## Computed volume per atom, minimum direct gap and effective hole mass for crystals that contain oxygen

Using the unnamed code at the LDA+U level, I obtained the volume per atom, minimum direct gap and effective hole mass of 7 crystals that contain oxygen, as listed below. I did not calculate the mean atomic mass. It is fixed by the chemical formula alone.

```
crystal,volume per atom (Å³),mean atomic mass (u),minimum direct gap (eV),hole mass (mₑ)
TiSiO4 (Cmmm),8.9,23.32,1.4,1.64
ZnSnO3 (R32),11.1,46.42,1.7,1.73
CrWO6 (Pm),14.1,41.48,2.4,2.50
LiYO2 (P6_3/mmc),14.4,31.96,3.4,1.31
HfSiN2O (P2_1),15.2,50.12,3.7,3.07
La2MgSiO6 (R-3),10.6,42.62,4.1,1.75
La2MgHfO6 (R-3),12.5,57.66,4.4,1.04
```

In most cases, the crystal with the larger minimum direct gap also has the higher mean atomic mass. I note an exception in LiYO2 and ZnSnO3: LiYO2 has the larger minimum direct gap (3.4 eV, against 1.7 eV for ZnSnO3), while its mean atomic mass of 31.96 u is lower than the 46.42 u of ZnSnO3.